**Volume per atom, formation energy, density and band gap of crystals that contain oxygen**

The table lists volume per atom, formation energy, density and band gap for 10 crystals that contain oxygen, calculated with WC in SIESTA. Band gaps calculated with WC are usually smaller than measured ones.

| crystal | volume per atom (Å³) | formation energy (eV/atom) | density (g/cm³) | band gap (eV) |
|---|---|---|---|---|
| LaTaPb2O6 (P4/mmm) | 15.96 | −2.1171 | 8.64 | 0.00 |
| Ba2PdPbO4 (I4/mmm) | 17.28 | −1.8479 | 7.83 | 0.00 |
| MgCd3Sn2O6 (P3m1) | 16.49 | −1.3206 | 5.83 | 0.00 |
| BaSrPb2O6 (Fm-3m) | 15.95 | −1.7203 | 7.66 | 0.00 |
| NiAs2O6 (P-31m) | 9.85 | −1.0812 | 5.71 | 0.93 |
| ZrTiSn2O6 (P4/mmm) | 13.11 | −2.4316 | 5.99 | 1.15 |
| BaTiO3 (R3m) | 12.78 | −3.3895 | 6.06 | 2.18 |
| CaO2 (C2/c) | 12.20 | −2.1981 | 3.27 | 2.82 |
| Ba2YTaO6 (C2/m) | 14.91 | −3.3988 | 7.13 | 3.46 |
| ZrO2 (I4_1/amd) | 14.30 | −3.6185 | 4.77 | 3.81 |

Crystals with a larger volume per atom tend to have a higher density. The tendency fails for MgCd3Sn2O6 compared with Ba2YTaO6. Its volume per atom is larger (16.49 Å³ against 14.91 Å³), but its density is lower (5.83 g/cm³ against 7.13 g/cm³). Compared with BaTiO3, ZrO2 too combines a larger volume per atom (14.30 Å³ against 12.78 Å³) with a lower density (4.77 g/cm³ against 6.06 g/cm³). The density follows from two quantities: mean atomic mass (u) over volume per atom (Å³), times 1.6605 for g/cm³.